Crystals that contain copper and their density, mean nearest-neighbour distance and formation energy

Calculations with PBEsol in GPAW gave the density, mean nearest-neighbour distance and formation energy of 11 crystals that contain copper. The table shows the results. The column for mean atomic mass does not come from the calculations. It is taken from the formula.

| crystal | density (g/cm³) | mean atomic mass (u) | mean nearest-neighbour distance (Å) | formation energy (eV/atom) |
|---|---|---|---|---|
| TiCuPbH6 (F-43m) | 5.67 | 36 | 1.85 | 0.223 |
| CoCu2 (CdI2 type) | 9.30 | 62 | 2.48 | 0.104 |
| Ni2Cu3Ag (Pm) | 9.63 | 69 | 2.49 | 0.100 |
| NbVCo3Cu3 (P-4m2) | 9.04 | 64 | 2.52 | 0.062 |
| AlCuSn (I4mm) | 6.57 | 70 | 2.68 | 0.060 |
| CuAu2 (P-3m1) | 16.23 | 152 | 2.67 | 0.001 |
| NiCu7 (Fm-3m) | 9.27 | 63 | 2.52 | 0.001 |
| NiCuTe2 (R-3m) | 8.40 | 94 | 2.62 | -0.072 |
| Al8Cu2AgAu (C222) | 5.60 | 54 | 2.58 | -0.133 |
| AlCu3 (Fm-3m) | 7.49 | 54 | 2.50 | -0.181 |
| LaCdCuAu (F-43m) | 10.09 | 128 | 3.01 | -0.375 |

The mean nearest-neighbour distance tends to fall as the formation energy rises. When the formation energy is higher, the mean nearest-neighbour distance is mostly smaller. AlCuSn and AlCu3 break the pattern. The formation energy is 0.060 eV/atom for AlCuSn and -0.181 eV/atom for AlCu3. The mean nearest-neighbour distance is 2.68 Å for AlCuSn and 2.50 Å for AlCu3, so that of AlCuSn is larger. Among these crystals, 3 contain gold. Their mean formation energy is -0.169 eV/atom. For the rest it is 0.037 eV/atom.